## Mean nearest-neighbour distance and surface energy of films that contain zirconium

We report here the mean nearest-neighbour distance and surface energy of 8 films that contain zirconium, each calculated with PET-OMat-S in UPET.

```
crystal	crystal structure	film	mean nearest-neighbour distance (Å)	surface energy (J/m²)
Zr2Ni(101)	I4/mcm	8.2 Å	2.6139	1.631
ZrCuSiAs(100)	P4/nmm	3.7 Å	2.4899	1.337
ZrMoCN(11-20)	P3m1	7.5 Å	2.1071	2.247
MgZrInRu(110)	P4mm	4.6 Å	2.7034	1.188
ZrCuSi2(100)	P4/nmm	5.5 Å	2.4852	1.825
ZrTe(010)	Pnma	9.3 Å	2.8384	0.884
ZrInCuBi(100)	P4/nmm	6.3 Å	2.8525	0.810
ZrTaSi4(110)	F222	6.4 Å	2.5220	2.095
```

The surface energy ranges from 0.810 J/m² for ZrInCuBi(100) to 2.247 J/m² for ZrMoCN(11-20). A higher surface energy mostly goes together with a smaller mean nearest-neighbour distance. One departure from this trend involves Zr2Ni(101) and ZrCuSiAs(100): although the surface energy of Zr2Ni(101) is higher (1.631 J/m² versus 1.337 J/m²), its mean nearest-neighbour distance, 2.6139 Å, is larger than that of ZrCuSiAs(100), 2.4899 Å.